### Computed formation energy, volume per atom and density of crystals of four elements

Using SevenNet with SevenNet-0, the formation energy, volume per atom and density were calculated for 10 crystals of four elements, and the table below presents them side by side. The mean atomic mass requires no calculation of the crystal at all, since it follows from the formula.

| crystal | structure | formation energy (eV/atom) | volume per atom (Å³) | density (g/cm³) | mean atomic mass (u) |
|---|---|---|---|---|---|
| ZrHfVN3 | P3m1 | -1.460 | 10.79 | 9.299 | 60.4 |
| Al2Ga2SnO8 | C2/m | -2.281 | 11.32 | 4.965 | 33.9 |
| AlInCu2O4 | P2/m | -1.578 | 12.23 | 5.648 | 41.6 |
| BaCaTi2O6 | Imm2 | -3.121 | 12.89 | 4.754 | 36.9 |
| LaYMgO4 | I4mm | -3.141 | 13.13 | 5.709 | 45.2 |
| MgMnGe2N4 | Cm | -0.089 | 13.53 | 4.303 | 35.1 |
| Ba2ZrTiO6 | Fm-3m | -3.202 | 14.19 | 5.965 | 51.0 |
| BaSrZr2O6 | Amm2 | -3.247 | 15.13 | 5.527 | 50.3 |
| Ba2BiSbO6 | R-3 | -2.091 | 16.25 | 7.166 | 70.1 |
| HfSnSO2 | P4/mmm | -1.945 | 17.14 | 6.998 | 72.3 |

The table suggests that the mean atomic mass follows the density in the same direction, so that a higher density generally goes along with a higher mean atomic mass. Compare ZrHfVN3 with HfSnSO2: ZrHfVN3 has the higher density, 9.299 g/cm³ against 6.998 g/cm³, while its mean atomic mass of 60.4 u is lower than the 72.3 u of HfSnSO2. Density is the mean atomic mass divided by the volume per atom, and this explains why HfSnSO2 is less dense than ZrHfVN3 despite its heavier atoms. Those atoms take up more room, 17.14 Å³ as opposed to 10.79 Å³, and the larger volume outweighs the higher mass. Among the crystals in the table, 3 contain zirconium. Their mean density is 6.930 g/cm³, whereas the mean for the others is 5.649 g/cm³. Of all the crystals in the table, ZrHfVN3 has the highest density, at 9.299 g/cm³, whereas MgMnGe2N4 has the lowest density, at 4.303 g/cm³.